Calculated minimum direct gaps for a set of crystals that contain oxygen

Calculations with SIESTA at the optB88-vdW level supply the minimum direct gaps of the 10 crystals that contain oxygen assembled in the table. Structural relaxation preceded the calculations and was performed with PBEsol. The mean atomic mass given in the table is not a calculated result but follows directly from the chemical formula.

```
crystal	structure	minimum direct gap (eV)	mean atomic mass (u)
Ba2HfTiO6	Amm2	3.101	59.7
NaLa2TaO6	P2_1/c	4.111	57.8
ZrHfO4	Pmmn	4.203	55.6
Ba2ZrTiO6	Amm2	3.128	51.0
Zr2HfTiO8	Pmm2	2.363	44.7
ScZr2AgO6	I-42m	2.136	43.1
NaLaTi2O6	I-42m	2.112	35.4
NaLaTi2O6	P4/mmm	2.217	35.4
LaNbSi2O8	I-4m2	2.398	34.7
ZrTiO4	Cmmm	2.242	33.8
```

The minimum direct gap spans the range from 2.112 eV for NaLaTi2O6 (I-42m) to 4.203 eV for ZrHfO4. The data suggest that the minimum direct gap is generally larger in crystals whose mean atomic mass is higher. One pair that goes against it is ScZr2AgO6 and LaNbSi2O8. Although ScZr2AgO6 has the higher mean atomic mass, 43.1 u compared with 34.7 u, its minimum direct gap of 2.136 eV is smaller than the 2.398 eV of LaNbSi2O8.